For 11 crystals of three elements, the table gives the shear modulus, bulk modulus and band gap as calculated with LDA using Quantum ESPRESSO.

| crystal | structure | shear modulus (GPa) | bulk modulus (GPa) | band gap (eV) |
|---|---|---|---|---|
| VRuSi | half-Heusler | 40.12 | 208.20 | 0.00 |
| Hf4C3N | Pm-3m | 211.99 | 278.38 | 0.00 |
| CaSiO3 | cubic perovskite | 174.57 | 250.32 | 4.32 |
| Li4HI3 | Pm-3m | 17.81 | 25.57 | 3.36 |
| TiInAg2 | Heusler | 28.37 | 134.67 | 0.00 |
| Mg3ZnO4 | R-3m | 112.22 | 185.07 | 3.59 |
| Sc2ZnCd | Heusler | 40.86 | 89.56 | 0.00 |
| NaMoSe3 | cubic perovskite | 23.43 | 78.30 | 0.00 |
| Al2PN | R-3m | 57.85 | 157.10 | 0.00 |
| GaInO3 | R3c | 82.29 | 191.99 | 1.97 |
| CaTlCl3 | cubic perovskite | 13.91 | 35.10 | 3.76 |

In most cases, a crystal with a higher bulk modulus also has a higher shear modulus. One exception is VRuSi. It has a higher bulk modulus than Mg3ZnO4, 208.20 GPa against 185.07 GPa, but a lower shear modulus, 40.12 GPa against 112.22 GPa.